### Crystals of three elements: calculated mean nearest-neighbour distance and density

We calculated the mean nearest-neighbour distance and density of 12 crystals of three elements with LDA in VASP 6.6.1. The results are collected in the table below. The mean atomic mass follows from the chemical formula alone, so it is not a calculated result.

```json
[
  {"crystal": "Hf3SnO8", "structure": "P3m1", "mean atomic mass (u)": 65.18, "mean nearest-neighbour distance (Å)": 1.9174, "density (g/cm³)": 3.7},
  {"crystal": "NaZn2Al2", "structure": "I4/mmm", "mean atomic mass (u)": 41.54, "mean nearest-neighbour distance (Å)": 2.6693, "density (g/cm³)": 3.8},
  {"crystal": "In2TeO", "structure": "Ama2", "mean atomic mass (u)": 93.31, "mean nearest-neighbour distance (Å)": 2.4162, "density (g/cm³)": 6.5},
  {"crystal": "SmAlGe", "structure": "I4_1md", "mean atomic mass (u)": 83.32, "mean nearest-neighbour distance (Å)": 2.6751, "density (g/cm³)": 6.5},
  {"crystal": "LaAlO3", "structure": "cubic perovskite", "mean atomic mass (u)": 42.78, "mean nearest-neighbour distance (Å)": 2.0265, "density (g/cm³)": 6.8},
  {"crystal": "InAuI4", "structure": "P-3m1", "mean atomic mass (u)": 136.56, "mean nearest-neighbour distance (Å)": 2.9580, "density (g/cm³)": 7.2},
  {"crystal": "Hg2GeSe4", "structure": "Ama2", "mean atomic mass (u)": 112.81, "mean nearest-neighbour distance (Å)": 2.4667, "density (g/cm³)": 7.2},
  {"crystal": "ZnPtSb2", "structure": "P-3m1", "mean atomic mass (u)": 126.00, "mean nearest-neighbour distance (Å)": 2.6542, "density (g/cm³)": 10.0},
  {"crystal": "IrBiS", "structure": "Pmn2_1", "mean atomic mass (u)": 144.42, "mean nearest-neighbour distance (Å)": 2.4636, "density (g/cm³)": 12.1},
  {"crystal": "TaWSi", "structure": "Cmcm", "mean atomic mass (u)": 130.96, "mean nearest-neighbour distance (Å)": 2.6211, "density (g/cm³)": 14.2},
  {"crystal": "Ta3WC4", "structure": "C2/m", "mean atomic mass (u)": 96.84, "mean nearest-neighbour distance (Å)": 2.1733, "density (g/cm³)": 15.1},
  {"crystal": "TaWN", "structure": "P3m1", "mean atomic mass (u)": 126.27, "mean nearest-neighbour distance (Å)": 2.1505, "density (g/cm³)": 17.0}
]
```

When the crystals are compared by density, those with a higher density mostly also have a higher mean atomic mass. The tendency does not hold for Ta3WC4 and InAuI4. For Ta3WC4, the density is 15.1 g/cm³ and the mean atomic mass is 96.84 u. For InAuI4, they are 7.2 g/cm³ and 136.56 u. So Ta3WC4 has the higher density but the lower mean atomic mass. At first it may seem odd that InAuI4 has the heavier atoms but the lower density. Density, however, is the mean atomic mass divided by the volume per atom. The volume per atom of InAuI4 is 31.7 Å³, against 10.7 Å³ for Ta3WC4, and this difference in volume is large enough to decide the comparison. A further exception is TaWN compared with IrBiS. The density of TaWN is higher (17.0 g/cm³ versus 12.1 g/cm³), while its mean atomic mass is lower (126.27 u versus 144.42 u). The volume per atom explains the result. For IrBiS it is 19.9 Å³, and for TaWN it is 12.4 Å³. Because density equals mean atomic mass over volume per atom, the larger volume makes IrBiS the less dense crystal, although its atoms are heavier. The density is highest for TaWN, at 17.0 g/cm³, and lowest for Hf3SnO8, at 3.7 g/cm³.